# Comparing volume per atom and density across crystals of two elements

Below are 13 crystals of two elements. Their volume per atom and density come from calculations with EAM in LAMMPS. The mean atomic mass is not a calculated result. It follows from the formula.

```
crystal,mean atomic mass (u),volume per atom (Å³),density (g/cm³)
TiAg (P-3m1),77.9,17.66,7.32
Fe5Co2 (C2/m),56.7,11.51,8.19
Fe3Ni5 (Amm2),57.6,11.23,8.52
Ni2Cu3 (C2/m),61.6,11.58,8.84
Co3Ni5 (P2/m),58.8,10.99,8.88
Cu5Ag (P4/mmm),70.9,13.03,9.04
Co2Pd (I4/mcm),74.8,13.64,9.10
Fe2Pd (P6_3/mmc),72.7,13.08,9.23
FeAg (CsCl type),81.9,14.46,9.40
ZrW2 (cubic Laves),153.0,18.51,13.72
W3Mo2 (Fmmm),148.7,15.79,15.63
AgW3 (Cmmm),164.8,16.57,16.52
CuAu3 (P4/mmm),163.6,15.40,17.64
```

The mean atomic mass and the volume per atom tend to rise together. A crystal with a higher mean atomic mass usually has a larger volume per atom too. The trend does not hold for CuAu3 and TiAg. CuAu3 has a mean atomic mass of 163.6 u and TiAg one of 77.9 u. Still, the volume per atom of CuAu3 is smaller: 15.40 Å³ against 17.66 Å³. One more exception is Co3Ni5 compared with Fe5Co2. Its mean atomic mass is higher, 58.8 u against 56.7 u. Its volume per atom is smaller, 10.99 Å³ against 11.51 Å³. The mean volume per atom is 16.96 Å³ for the 3 crystals that contain tungsten. It is 13.26 Å³ for the other crystals. The largest volume per atom belongs to ZrW2, with 18.51 Å³. The smallest volume per atom belongs to Co3Ni5, with 10.99 Å³.